Here are 20 crystals that contain antimony. For each one the table gives the formation energy, band gap and effective hole mass. These are calculated values, from PBEsol runs in VASP.

| crystal | structure | formation energy (eV/atom) | band gap (eV) | hole mass (mₑ) |
|---|---|---|---|---|
| Ga5SbAs3P | Cm | -0.27 | 0.32 | 0.07 |
| Al3Ga2In2Sb7 | I-4m2 | -0.09 | 0.40 | 0.07 |
| ScSbO4 | Cmmm | -2.45 | 1.54 | 1.63 |
| Li9SbAs2 | Immm | -0.68 | 0.93 | 0.32 |
| Al4Sb3As | Cm | -0.17 | 0.76 | 0.19 |
| Al3Ga3Sb2As3P | Cm | -0.29 | 0.80 | 0.16 |
| Na2LiSb | P6_3mc | -0.44 | 0.72 | 0.25 |
| CuAgSb2S4 | Pmn2_1 | -0.24 | 0.85 | 1.82 |
| Al5B2Sb2As5 | R3m | -0.15 | 0.69 | 0.28 |
| NaSbN2 | R-3m | -0.01 | 1.62 | 1.73 |
| B4SbAs2P | R3m | 0.06 | 0.34 | 0.27 |
| AlGa3SbAsP2 | Aem2 | -0.31 | 0.44 | 0.29 |
| Al5Sb3As2 | R3m | -0.20 | 0.37 | 0.19 |
| SrCa2Sb2 | P-3m1 | -1.03 | 1.05 | 0.40 |
| CdPbSb4O12 | P-31m | -1.49 | 1.77 | 1.41 |
| Al4Ga4SbAs7 | Pm | -0.33 | 0.35 | 0.13 |
| Al5In2Sb3AsP3 | Cm | -0.25 | 0.56 | 0.30 |
| Si3Sb4O12 | I-43d | -2.11 | 3.88 | 1.70 |
| Sb4SeS3I4 | Pm | -0.42 | 1.20 | 0.81 |
| LaAl2SbO6 | R32 | -2.77 | 1.74 | 1.06 |

The mean effective hole mass is 1.45 mₑ for the 4 crystals that contain oxygen, and 0.46 mₑ for the rest. Here band gap and effective hole mass mostly rise together. A larger band gap usually comes with a larger effective hole mass. Al3Ga3Sb2As3P and AlGa3SbAsP2 break the pattern. With 0.80 eV against 0.44 eV, Al3Ga3Sb2As3P has the larger band gap. Its effective hole mass of 0.16 mₑ is smaller than the 0.29 mₑ of AlGa3SbAsP2. The same happens with LaAl2SbO6 and CuAgSb2S4. Of the two, LaAl2SbO6 has the larger band gap: 1.74 eV as against 0.85 eV. But the effective hole mass of LaAl2SbO6 is smaller than that of CuAgSb2S4, at 1.06 mₑ as against 1.82 mₑ.

Band gaps from PBEsol are usually smaller than measured ones. Not all of these crystals are known to be makeable. Some exist only on paper, and these calculations do not settle the matter.